Results for crystals of space group P-43m that contain carbon: Poisson's ratio, minimum optical phonon frequency and lattice parameter a

We calculated the Poisson's ratio, minimum optical phonon frequency and lattice parameter a of 7 crystals of space group P-43m that contain carbon with GFN1-xTB as implemented in tblite, and the values are collected in the table.

| crystal | Poisson's ratio | min. optical phonon at Γ (cm⁻¹) | a (Å) |
|---|---|---|---|
| SiC7 | 0.21 | 498 | 3.82 |
| Si3C5 | 0.22 | 356 | 4.26 |
| Ge3C5 | 0.23 | 198 | 4.36 |
| Si3SnC4 | 0.25 | 189 | 4.54 |
| Ge5C3 | 0.27 | 113 | 4.97 |
| Ti4GeC3 | 0.40 | 85 | 4.93 |
| Ge7C | 0.31 | 70 | 5.54 |

On the whole, the minimum optical phonon frequency and the lattice parameter a moved in opposite directions: crystals whose minimum optical phonon frequency was higher mostly had a smaller lattice parameter a. Compared with Ti4GeC3, Ge5C3 had a higher minimum optical phonon frequency (113 cm⁻¹ against 85 cm⁻¹) but a larger lattice parameter a (4.97 Å against 4.93 Å), contrary to the trend. The largest lattice parameter a in the set belonged to Ge7C, at 5.54 Å, while SiC7 had the smallest lattice parameter a, at 3.82 Å.